## Data on band gaps for crystals that contain sulfur

The table lists the band gaps of 12 crystals that contain sulfur, calculated with HSE06 in VASP. All structures had been relaxed with PBEsol prior to these calculations. Unlike the other columns, the mean atomic mass comes directly from the formula, not from the calculations.

| crystal | band gap (eV) | mean atomic mass (u) |
|---|---|---|
| Zr2HfGeS8 (Pmm2) | 0.00 | 57.50 |
| Ba2Hf2S3O3 (Fmmm) | 1.76 | 77.58 |
| Cs2TiAg2S4 (P4_2/mcm) | 2.35 | 73.07 |
| Sn6Te3SeS4 (P1) | 0.00 | 93.02 |
| Pb5Se2S3 (R-3m) | 0.71 | 129.01 |
| Al2Cu2Te3S (C2) | 2.04 | 74.49 |
| Zn4Te3S (P-43m) | 2.06 | 84.55 |
| Ge2SeS (R-3m) | 0.00 | 64.07 |
| WS3 (P-42_1m) | 0.00 | 70.00 |
| AlS (Pnnm) | 2.68 | 29.52 |
| AlIn3S4 (Cc) | 2.08 | 62.46 |
| Rb2S (antifluorite) | 3.02 | 67.67 |

The mean band gap is 0.24 eV among the 3 crystals that contain selenium and 1.78 eV among the others. Knowing the mean atomic mass of a crystal in this table says little about its band gap.